**Crystals of space group Pmm2 that contain sulfur, lattice parameter a and formation energy**

This entry lists 7 crystals of space group Pmm2 that contain sulfur together with their lattice parameter a and formation energy, which I obtained from PBE calculations in the unnamed code.

| crystal | a (Å) | formation energy (eV/atom) |
|---|---|---|
| NaAsTeS | 3.96 | -0.2813 |
| NaSbTeS | 4.30 | -0.4316 |
| NaBiTeS | 4.36 | -0.4985 |
| NaInTeS | 4.21 | -0.5225 |
| ZnCd3Se2S2 | 4.17 | -0.6566 |
| MgZn2S3 | 3.91 | -1.0152 |
| Zr3HfS8 | 4.41 | -1.3377 |

I see no clear relation between the lattice parameter a and the formation energy in this table. Averaged over the 4 crystals that contain tellurium, the formation energy is -0.4335 eV/atom. For the rest it is -1.0032 eV/atom.